### Screening results: density, maximum zone-centre phonon frequency without LO shift and minimum optical phonon frequency for crystals of space group R3m that contain sulfur

We ran r2SCAN calculations in the unnamed plane-wave code for 10 crystals of space group R3m that contain sulfur. The table gives the resulting density, maximum zone-centre phonon frequency without LO shift and minimum optical phonon frequency for each of them.

```
crystal    density (g/cm³)  max. phonon at Γ, no LO shift (cm⁻¹)  min. optical phonon at Γ (cm⁻¹)
Hg5Se4S                7.8                                245.65                             15.9
Mg5Te2S3               2.9                                396.32                             30.5
ScAgS2                 4.3                                367.10                             37.5
Zn5Se4S                5.1                                317.47                             39.2
CrAgS2                 5.1                                384.60                             31.0
ZnCdSeS                5.0                                276.82                             46.9
Zn2SeS                 4.8                                332.70                             45.6
Mg2SeS                 2.7                                391.84                             45.9
Cu3TeS3Cl              4.7                                352.84                             61.1
CuInS2                 4.7                                343.10                             44.2
```

Crystals with a higher maximum zone-centre phonon frequency without LO shift mostly have a lower density, though the trend is not strict. An exception to this trend shows up with CrAgS2 and CuInS2. Although CrAgS2 has the higher maximum zone-centre phonon frequency without LO shift of the two (384.60 cm⁻¹ against 343.10 cm⁻¹), its density is higher, at 5.1 g/cm³ against 4.7 g/cm³. The highest density belongs to Hg5Se4S and the lowest density to Mg2SeS, with 7.8 g/cm³ and 2.7 g/cm³ respectively.